VASP calculations at the r2SCAN level gave the Fermi velocity and density of states near the Fermi level of the 8 crystals of space group P3m1 that contain rhodium listed here. Before these calculations, each structure was relaxed with PBE. Mean atomic mass comes from the formula, not from the calculations.

| crystal | mean Fermi velocity (×10⁵ m/s) | DOS within 0.2 eV of the Fermi level (states/eV per atom) | mean atomic mass (u) |
|---|---|---|---|
| NiRhRu | 4.0 | 1.240 | 88 |
| NiRhRu2 | 3.4 | 1.182 | 91 |
| NiPt2Rh | 3.6 | 1.110 | 138 |
| CoRh | 3.4 | 1.071 | 81 |
| FeNi2Rh | 2.8 | 1.068 | 69 |
| Co2NiRh | 3.5 | 0.838 | 70 |
| Co2AgRh | 4.0 | 0.713 | 82 |
| Al2NiRh | 3.9 | 0.608 | 54 |

- Where the mean atomic mass is higher, the density of states near the Fermi level is mostly higher as well.
- One exception: NiPt2Rh has a higher mean atomic mass than NiRhRu (138 u against 88 u), while its density of states near the Fermi level is lower (1.110 states/eV per atom against 1.240 states/eV per atom).
- The density of states near the Fermi level is highest for NiRhRu (1.240 states/eV per atom) and lowest for Al2NiRh (0.608 states/eV per atom).